# Crystals that contain tin: calculated density, volume per atom and minimum direct gap

For 16 crystals that contain tin I calculated the density, volume per atom and minimum direct gap with PBEsol, running the calculations in GPAW 26.7.0. The results are in the table that follows. Unlike the other columns, the mean atomic mass follows from the formula alone.

```
crystal                    mean atomic mass (u)  density (g/cm³)  volume per atom (Å³)  minimum direct gap (eV)
Rb2SnPbI6 (P4/mmm)                          126            4.408                  47.4                      0.5
SnSe2 (Fd-3m)                                92            5.819                  26.3                      0.4
K2Sn2Se5 (C2/c)                              79            4.430                  29.6                      1.1
HfGeSn2P4 (Cm)                               77            5.011                  25.4                      0.7
Li2HgSnSe3S (Cm)                             75            5.004                  25.0                      0.9
HfSnO3 (cubic perovskite)                    69            8.243                  13.9                      1.7
BaSn2PbO6 (Imm2)                             68            8.180                  13.8                      1.8
HfSnO4 (Cc)                                  60            3.421                  29.2                      3.8
ZrSnS4 (Pc)                                  56            4.580                  20.4                      0.7
HfSn3O8 (Cm)                                 55            6.458                  14.2                      2.1
HfSiSn2O8 (Immm)                             48            7.070                  11.2                      2.1
GeSnO4 (I4_1md)                              43            6.538                  10.8                      1.0
SiGe4SnN8 (Pm)                               39            5.142                  12.7                      1.9
SnPN3 (Amm2)                                 38            4.626                  13.8                      1.5
Si14GeSn (P-42m)                             37            2.886                  21.0                      0.2
SiGeSnO6 (P1)                                35            4.049                  14.4                      3.1
```

Of all the crystals here, Rb2SnPbI6 has the largest volume per atom (47.4 Å³), while GeSnO4 has the smallest (10.8 Å³). A larger volume per atom usually goes with a higher mean atomic mass here. Si14GeSn and BaSn2PbO6 go against this: with 21.0 Å³ against 13.8 Å³, Si14GeSn has the larger volume per atom, while its mean atomic mass (37 u) is lower than that of BaSn2PbO6 (68 u). The mean volume per atom is 15.4 Å³ for the 7 crystals that contain oxygen and 24.6 Å³ for all other crystals here.